**Minimum direct gap, density and volume per atom for a set of crystals that contain scandium**

We calculate the minimum direct gap, density and volume per atom of 12 crystals that contain scandium with SCAN, using VASP 6.6.1, and collect the values in the table below. The column for mean atomic mass comes from the formula alone and not from the calculations.

| crystal | mean atomic mass (u) | minimum direct gap (eV) | density (g/cm³) | volume per atom (Å³) |
|---|---|---|---|---|
| NaScTe2 (I4/mcm) | 80.8 | 1.3 | 4.2 | 31.6 |
| LaScF6 (P2/m) | 37.2 | 5.6 | 4.2 | 14.7 |
| ScN (rock salt) | 29.5 | 1.3 | 4.3 | 11.3 |
| Sc2O3 (R3m) | 27.6 | 4.0 | 3.7 | 12.3 |
| ScBO3 (R-3c) | 20.8 | 4.9 | 3.4 | 10.0 |
| LaScSi2O7 (C2) | 32.0 | 5.5 | 4.2 | 12.7 |
| NaScF4 (R-3m) | 24.0 | 6.9 | 3.3 | 11.9 |
| Ca2ScTaO6 (Pmm2) | 40.2 | 3.5 | 5.1 | 13.1 |
| ScGaN2 (P-4m2) | 35.7 | 3.1 | 4.6 | 12.9 |
| LaScB2O6 (R-3) | 30.1 | 5.4 | 4.3 | 11.7 |
| ScAuSn (half-Heusler) | 120.2 | 1.6 | 9.1 | 22.0 |
| ScAlO3 (R3m) | 24.0 | 4.9 | 3.9 | 10.3 |

Where the volume per atom is larger, the mean atomic mass is mostly higher too. The tendency does not hold for Sc2O3 and LaScB2O6. With 12.3 Å³ against 11.7 Å³, Sc2O3 has the larger volume per atom, yet its mean atomic mass is lower: 27.6 u against 30.1 u.

The same happens for NaScF4 and ScN. Here NaScF4 has the larger volume per atom of the two, 11.9 Å³ against 11.3 Å³ for ScN, and yet its mean atomic mass is lower, at 24.0 u compared with 29.5 u. Of the crystals in the table, 6 contain oxygen. Their mean volume per atom is 11.7 Å³, that of the others 17.4 Å³. The volume per atom ranges from 10.0 Å³ for ScBO3 to 31.6 Å³ for NaScTe2.

The calculations do not establish that all of these crystals can be made. Several of them exist only in theory.